Calculated change in volume per atom, distance to the site's neighbours and gap between filled and empty levels of rhenium-doped crystals

The following table gathers calculated change in volume per atom, distance to the site's neighbours and gap between filled and empty levels for 9 rhenium-doped crystals. The calculations were performed in the unnamed code at the r2SCAN level.

```
crystal    crystal structure                      defect  change in volume (%)  mean distance to neighbours (Å)  gap between filled and empty levels (eV)
SiO2                  P3_221  Re-doped, cell of 27 atoms                   6.4                             1.88                                      1.36
Si3N4                   P31c  Re-doped, cell of 28 atoms                   3.1                             1.95                                      0.67
ZrO2                P4_2/nmc  Re-doped, cell of 48 atoms                  -1.0                             1.98                                      0.56
TaNO                    C2/m  Re-doped, cell of 36 atoms                  -0.2                             2.02                                      0.43
Bi2SeO2               I4/mmm  Re-doped, cell of 45 atoms                   1.5                             1.93                                      0.18
CdS              zinc blende  Re-doped, cell of 32 atoms                  -0.7                             2.29                                      0.00
Cu2ZnSnS4                I-4  Re-doped, cell of 32 atoms                   2.5                             2.23                                      0.00
ZnS                   P6_3mc  Re-doped, cell of 32 atoms                   0.1                             2.30                                      0.00
RuSi                   P2_13  Re-doped, cell of 32 atoms                   0.3                             2.70                                      0.00
```

Taken as a whole, the table shows the distance to the site's neighbours decreasing as the gap between filled and empty levels increases, albeit not in every case. The tendency does not hold for Re-doped ZrO2 and Re-doped Bi2SeO2. Although the gap between filled and empty levels of Re-doped ZrO2 is larger (0.56 eV as against 0.18 eV), its distance to the site's neighbours of 1.98 Å is larger than the 1.93 Å of Re-doped Bi2SeO2. If one separates the 3 crystals that contain sulfur from the others, the mean gap between filled and empty levels is 0.00 eV in the first group and 0.53 eV in the second.